Calculations with PET-OMAD-S in UPET gave the bulk modulus, density and estimated Vickers hardness shown here for 13 crystals that contain arsenic.

```
crystal	structure	bulk modulus (GPa)	density (g/cm³)	estimated Vickers hardness (GPa)
Al8AsP7	Cm	72.48	2.5	5.47
Al5AsP4	I-4	79.26	2.7	6.22
Al7SbAs5P	R3m	66.09	3.6	5.20
Al2SbAs	P-4m2	57.77	4.0	4.90
GaAl3As4	I-42m	66.39	4.1	5.54
Al3InSb2As2	P-4m2	53.78	4.5	4.35
Al3Ga2Sb4As	Cm	52.15	4.7	4.39
Al2In3AsP2N2	Pm	88.38	4.8	5.53
In4AsP3	P-4m2	62.33	5.0	4.50
Ga2BAs3	P3m1	79.95	5.3	6.95
B4Sb2AsP	R3m	120.76	5.4	12.58
In2SbAs	Pmn2_1	46.61	5.7	3.20
In2B2SbAs2P	C2	83.64	5.7	7.09
```

A higher bulk modulus mostly goes with a higher estimated Vickers hardness in this set. An exception is Al2In3AsP2N2: its bulk modulus is higher than that of Al5AsP4 (88.38 GPa against 79.26 GPa), but its estimated Vickers hardness is lower (5.53 GPa against 6.22 GPa). Across the table, the bulk modulus ranges from 46.61 GPa for In2SbAs to 120.76 GPa for B4Sb2AsP.